# Crystals of space group Im-3m: band gap, density and effective hole mass

The following table collects calculated band gap, density and effective hole mass for 11 crystals of space group Im-3m. We obtain them with PBEsol in VASP 6.6.1.

```
crystal	band gap (eV)	density (g/cm³)	hole mass (mₑ)
LaSc3Al4O12	1.710	4.888	0.7
Cs4Cd3PbBr12	1.804	4.871	0.5
Cs4GePb3Br12	1.148	4.705	0.1
Cs3RbPb4Br12	1.430	4.666	0.1
Cs4IBr3	4.100	4.606	0.9
Cs3RbI4	3.500	4.581	1.0
Cs4CaPb3Br12	2.271	4.524	0.3
Cs3RbBr4	4.184	4.464	1.3
Cs3RbCl4	4.959	3.960	1.2
Rb4Br3Cl	4.190	3.905	1.1
K4BrCl3	4.622	2.604	1.1
```

When one element moves down its group and the rest stays the same, the effective hole mass changes direction along the way: Cs3RbCl4 1.2 mₑ, Cs3RbBr4 1.3 mₑ, Cs3RbI4 1.0 mₑ. In most cases, a crystal with a larger effective hole mass also shows a larger band gap. LaSc3Al4O12 runs against this tendency: its effective hole mass is larger than that of Cs4CaPb3Br12 (0.7 mₑ against 0.3 mₑ), yet its band gap is smaller (1.710 eV against 2.271 eV). The mean effective hole mass is 0.2 mₑ among the 4 crystals that contain lead, compared with 1.0 mₑ among the others.